**Outward shift of the neighbours, defect formation energy and maximum atomic spin moment across point defects in crystals that contain nitrogen**

This table lists the outward shift of the neighbours, defect formation energy and maximum atomic spin moment of 6 point defects in crystals that contain nitrogen. We calculate all values with PBE in the unnamed plane-wave code.

```
crystal     crystal structure                                                                              defect  mean outward shift of neighbours (Å)  defect formation energy (eV)  max. spin moment of an atom (μB)
GaIn3N4                 P-43m                                                        In vacancy, cell of 31 atoms                                  0.20                         5.698                               0.5
Zn2GeSnN4                  Pc                                          Zn vacancy (site 2 of 2), cell of 31 atoms                                  0.16                         4.818                               0.3
SiGe2Sn3N8                 Pm                                          Sn vacancy (site 1 of 3), cell of 27 atoms                                  0.10                         7.507                               0.6
HfTaCr4N6                P3m1                                                 Cr-on-Ta antisite, cell of 48 atoms                                 -0.05                         1.019                               1.7
Mg2SiSnN4                 I-4                                          Mg vacancy (site 2 of 2), cell of 39 atoms                                  0.21                         5.814                               0.2
Li3N                   P6/mmm  Li vacancy (2-fold site), +1% biaxial strain in the (0001) plane, cell of 31 atoms                                  0.06                         2.754                               0.3
```

Crystals with a larger outward shift of the neighbours mostly have a higher defect formation energy as well. The tendency does not hold for the In vacancy in GaIn3N4 and the Sn vacancy in SiGe2Sn3N8. Although the In vacancy in GaIn3N4 has a larger outward shift of the neighbours (0.20 Å, against 0.10 Å for the Sn vacancy in SiGe2Sn3N8), its defect formation energy of 5.698 eV is lower than the 7.507 eV of the Sn vacancy in SiGe2Sn3N8. Averaged over the 3 crystals that contain tin, the defect formation energy comes to 6.046 eV. The other crystals give a mean of 3.157 eV. The table's highest defect formation energy belongs to the Sn vacancy in SiGe2Sn3N8 (7.507 eV), its lowest to the Cr-on-Ta antisite in HfTaCr4N6 (1.019 eV).

Defect energies here refer to neutral defects, with atoms exchanged with the pure elements.